**Point defects in crystals that contain palladium: density of states near the Fermi level and defect formation energy**

Ran 9 point defects in crystals that contain palladium in VASP with PBEsol. The table lists the resulting density of states near the Fermi level and defect formation energy.

| crystal | crystal structure | defect | DOS within 0.4 eV of the Fermi level (states/eV per atom) | defect formation energy (eV) |
|---|---|---|---|---|
| NiPdSi2 | Pmn2_1 | Pd-on-Ni antisite, cell of 32 atoms | 0.282 | −0.2 |
| PdSeS | P2_1/c | Se-on-S antisite, cell of 24 atoms | 0.224 | 0.1 |
| Ni2Pd3PtSi3 | Amm2 | Ni vacancy, cell of 35 atoms | 0.247 | 1.4 |
| ZnAl6Pd | Pmmm | Al vacancy (site 1 of 3), cell of 31 atoms | 0.379 | 1.0 |
| PdSe2 | Pa-3 | Pd-on-Se antisite, cell of 24 atoms | 0.583 | 0.5 |
| FeNiPd2 | P2/m | Ni-on-Pd antisite (next to 2 Fe, 4 Ni and 6 Pd), cell of 32 atoms | 1.038 | 0.1 |
| Pd2Si | I4/mmm | Si interstitial, +1.5% biaxial strain in the (001) plane, cell of 25 atoms | 0.467 | 1.0 |
| PdPt3Si2 | Amm2 | Pd vacancy (site 1 of 2), cell of 35 atoms | 0.195 | 1.2 |
| TiPdGe | P-62m | Pd-on-Ge antisite (next to 6 Pd and 3 Ti), cell of 27 atoms | 0.689 | 1.4 |

Defect formation energy shows no clear dependence on density of states near the Fermi level in these rows. Defect energies are for atoms exchanged with the pure elements. The defects carry no charge.